### A computational survey of minimum direct gaps in crystals of four elements

Calculated values of the minimum direct gaps are presented for 9 crystals of four elements. The calculations were carried out with CP2K 2026.2 at the PBEsol level. The crystal structures had previously been relaxed with PBE. The mean atomic mass listed in the table is obtained from the composition alone and not from the calculations. These calculations give no indication of whether each crystal can be synthesised, and some of them have so far been proposed only on paper.

| crystal | minimum direct gap (eV) | mean atomic mass (u) |
|---|---|---|
| GaIn2BP4 (Pm) | 0.15 | 54.26 |
| Ba2SrZr3O9 (P-3m1) | 3.37 | 52.00 |
| KLaZr2O6 (I-42m) | 3.48 | 45.64 |
| Li2TaSbO6 (P4/m) | 2.32 | 41.26 |
| Ca2ZrTeO6 (C2/m) | 2.09 | 39.50 |
| BaZrAl2O6 (R32) | 3.14 | 37.85 |
| ZrTiMn2O6 (R3) | 1.68 | 34.50 |
| YAl3B2N6 (P3m1) | 2.47 | 22.96 |
| LiV2HO6 (R3) | 2.42 | 20.58 |

Comparison of the minimum direct gap with the mean atomic mass reveals no consistent trend across these crystals. Averaged over the 5 crystals that contain zirconium, the minimum direct gap is 2.75 eV. For the other crystals the mean is 1.84 eV. Of the crystals considered, KLaZr2O6 has the largest minimum direct gap, at 3.48 eV, whereas GaIn2BP4 has the smallest, at 0.15 eV.